Using the unnamed code with PBEsol, we computed the minimum optical phonon frequency, basal-plane Drude plasma energy and electron mean free path at 300 K for a set of 10 crystals of space group I4/mmm that contain platinum, listed in the table that follows.

```json
[
  {"crystal": "PtRhRu2", "min. optical phonon at Γ (cm⁻¹)": 164.8, "basal-plane Drude plasma energy (eV)": 8.85, "electron mean free path at 300 K (nm)": 5.6},
  {"crystal": "PtRhIr2", "min. optical phonon at Γ (cm⁻¹)": 133.3, "basal-plane Drude plasma energy (eV)": 8.73, "electron mean free path at 300 K (nm)": 6.2},
  {"crystal": "Al4Pt", "min. optical phonon at Γ (cm⁻¹)": 73.0, "basal-plane Drude plasma energy (eV)": 8.13, "electron mean free path at 300 K (nm)": 13.1},
  {"crystal": "PdPt3", "min. optical phonon at Γ (cm⁻¹)": 113.7, "basal-plane Drude plasma energy (eV)": 7.24, "electron mean free path at 300 K (nm)": 5.4},
  {"crystal": "CuPt2", "min. optical phonon at Γ (cm⁻¹)": 99.5, "basal-plane Drude plasma energy (eV)": 7.13, "electron mean free path at 300 K (nm)": 7.4},
  {"crystal": "Ta2PtRu", "min. optical phonon at Γ (cm⁻¹)": 111.3, "basal-plane Drude plasma energy (eV)": 6.89, "electron mean free path at 300 K (nm)": 6.5},
  {"crystal": "Pt3Re", "min. optical phonon at Γ (cm⁻¹)": 119.8, "basal-plane Drude plasma energy (eV)": 6.64, "electron mean free path at 300 K (nm)": 8.1},
  {"crystal": "Ag3Pt", "min. optical phonon at Γ (cm⁻¹)": 116.4, "basal-plane Drude plasma energy (eV)": 6.48, "electron mean free path at 300 K (nm)": 46.8},
  {"crystal": "NiCu2Pt", "min. optical phonon at Γ (cm⁻¹)": 144.9, "basal-plane Drude plasma energy (eV)": 6.22, "electron mean free path at 300 K (nm)": 12.8},
  {"crystal": "Pt2Si", "min. optical phonon at Γ (cm⁻¹)": 136.6, "basal-plane Drude plasma energy (eV)": 6.03, "electron mean free path at 300 K (nm)": 35.9}
]
```

The basal-plane Drude plasma energy and the electron mean free path at 300 K pull in opposite directions. A higher basal-plane Drude plasma energy usually means a shorter electron mean free path at 300 K. Not every crystal fits, though. Al4Pt has a basal-plane Drude plasma energy of 8.13 eV against 6.89 eV for Ta2PtRu, but its electron mean free path at 300 K, at 13.1 nm, is longer than the 6.5 nm of Ta2PtRu. The same happens with PtRhIr2 and PdPt3. Although PtRhIr2 has the higher basal-plane Drude plasma energy of the two (8.73 eV versus 7.24 eV), its electron mean free path at 300 K is longer, with 6.2 nm for PtRhIr2 against 5.4 nm for PdPt3.